Here are the calculated density and volume per atom for 10 crystals of space group Pm-3n, obtained with PBEsol in the unnamed code. For completeness: the mean atomic mass is derived from the formula alone.

```
crystal  density (g/cm³)  volume per atom (Å³)  mean atomic mass (u)
Cr3Ru                8.9                  11.9                 64.26
AlN                  2.7                  12.7                 20.49
W3O                 16.7                  14.1                141.88
BN                   2.9                   7.2                 12.41
La                   6.8                  33.8                138.91
Cd                   8.8                  21.2                112.41
Mn                   8.8                  10.4                 54.94
SiC                  2.6                  12.6                 20.05
Ta                  16.5                  18.2                180.95
GaN                  5.0                  14.0                 41.87
```

In most cases, the crystal with the higher density also has the higher mean atomic mass. Not every pair follows the tendency. Cr3Ru has a higher density than La (8.9 g/cm³ against 6.8 g/cm³), yet its mean atomic mass of 64.26 u is lower than the 138.91 u of La. La is less dense than Cr3Ru because its volume per atom is larger, 33.8 Å³ against 11.9 Å³. This holds although its atoms are heavier, as density is mean atomic mass over volume per atom. The density ranges from 2.6 g/cm³ for SiC to 16.7 g/cm³ for W3O. Along BN 2.9 g/cm³, AlN 2.7 g/cm³, GaN 5.0 g/cm³, where only one element moves down a group, the density does not change in one direction.